All values in the table come from rev-vdW-DF2 calculations in Quantum ESPRESSO 7.5, and they cover the volume per atom, density and density of states near the Fermi level of 10 crystals of space group P-6m2.

\begin{tabular}{lrrr}
\hline
crystal & volume per atom (Å³) & density (g/cm³) & DOS within 0.2 eV of the Fermi level (states/eV per atom) \\
\hline
Al2PCl & 29.90 & 1.671 & 0.3 \\
Al2B2SbN3 & 14.25 & 3.487 & 0.5 \\
NiBN2 & 11.24 & 3.600 & 0.4 \\
VMoP2Cl2 & 16.86 & 4.591 & 0.9 \\
CdSnTeSe & 36.19 & 5.020 & 0.2 \\
Tl2SbBr & 42.67 & 5.938 & 0.3 \\
NbWSe4 & 21.31 & 7.695 & 0.5 \\
TiWTe4 & 26.44 & 7.767 & 0.3 \\
WSnTe4 & 28.31 & 7.947 & 0.4 \\
WPBr & 18.41 & 8.861 & 0.9 \\
\hline
\end{tabular}

The highest density belongs to WPBr (8.861 g/cm³), while Al2PCl has the lowest (1.671 g/cm³). For these crystals, the volume per atom does not follow the density in any obvious way. For reference, the density follows from the mean atomic mass over the volume per atom, and a factor of 1.6605 converts u per Å³ into g/cm³. The 4 crystals that contain tungsten have a mean density of 8.068 g/cm³, and the others one of 4.051 g/cm³.